For 8 crystals of space group P-6m2 I calculated the densities of states near the Fermi level with WC, using FLEUR MaX-R8.1, and collected the results below. The crystal structures were relaxed with PBEsol beforehand. The mean atomic mass column isn't a calculated result. It follows directly from the formula.

```
crystal,DOS within 0.2 eV of the Fermi level (states/eV per atom),mean atomic mass (u)
Ta2MoN3,0.4,83.31
HfMoN2,0.6,75.61
Nb2WCN2,0.3,68.28
VWN2,0.5,65.70
TiWN2,0.2,64.93
ZrMoN2,0.5,53.80
TiNbAlC,0.3,44.94
TiMoN2,0.6,42.96
```

The series TiMoN2 0.6 states/eV per atom, ZrMoN2 0.5 states/eV per atom, HfMoN2 0.6 states/eV per atom swaps one element for the next one down the group, but the density of states near the Fermi level follows no steady trend. I don't see any clear relation between density of states near the Fermi level and mean atomic mass in this table.